This entry records mean nearest-neighbour distance and band gap of 10 films that contain aluminium. The values were calculated with PBE, using VASP.

```
crystal,crystal structure,film,mean nearest-neighbour distance (Å),band gap (eV)
Al2AsP(11-20),P3m1,4.0 Å,2.34,2.096
MgAl2C2(10-11),P-3m1,10.5 Å,2.08,1.584
Al4SbAs3(010),Cm,8.3 Å,2.49,1.032
Al4SbAsP2(010),Cm,10.1 Å,2.41,0.700
Al2Ga2C3(11-20),R-3m,5.0 Å,1.96,0.298
AlNi2Sb(110),Pmm2,7.2 Å,2.45,0.000
AlAg(11-20),R-3m,5.9 Å,2.67,0.000
Al2Co(10-10),P-3m1,9.5 Å,2.52,0.000
Al2CoPtRu2(110),P4mm,6.2 Å,2.50,0.000
Al4CuPt(110),Cmme,6.7 Å,2.51,0.000
```

A mean band gap of 1.276 eV was found for the 3 crystals that contain arsenic, and of 0.269 eV for the others. Where the band gap was larger, the mean nearest-neighbour distance was mostly smaller. Al2AsP(11-20) and Al2Ga2C3(11-20) did not fit the tendency. Al2AsP(11-20) had the larger band gap, 2.096 eV against 0.298 eV, and still the larger mean nearest-neighbour distance, 2.34 Å against 1.96 Å.